For 10 crystals that contain zirconium, the effective hole mass, density and minimum direct gap below were calculated with r2SCAN in VASP.

| crystal | structure | hole mass (mₑ) | density (g/cm³) | minimum direct gap (eV) |
|---|---|---|---|---|
| ZrSi3C4 | P3m1 | 2.1 | 3.947 | 1.45 |
| ZrHf2TiO8 | I-42m | 1.6 | 7.932 | 3.97 |
| Zr2HfPb3S9 | P3m1 | 0.8 | 5.431 | 1.25 |
| ZrSnSe4 | I-4 | 0.9 | 4.419 | 1.42 |
| Sr3ZrHfO7 | I4mm | 1.4 | 6.026 | 4.09 |
| Zr2SiSnO8 | Pmmm | 2.3 | 5.499 | 2.18 |
| ZrIn2SnO6 | R32 | 1.8 | 6.615 | 1.80 |
| Zr4HfO10 | R-3m | 0.7 | 7.127 | 4.23 |
| Zr2As2S | P-3m1 | 0.5 | 5.008 | 1.08 |
| ZrTiSn2O6 | R3m | 0.8 | 5.766 | 2.50 |

Crystals with a higher density mostly have a larger minimum direct gap. Compare Zr2HfPb3S9 and ZrSi3C4: Zr2HfPb3S9 has the higher density (5.431 g/cm³, 3.947 g/cm³), but the smaller minimum direct gap (1.25 eV, 1.45 eV). Of these, ZrHf2TiO8 has the highest density (7.932 g/cm³) and ZrSi3C4 the lowest density (3.947 g/cm³).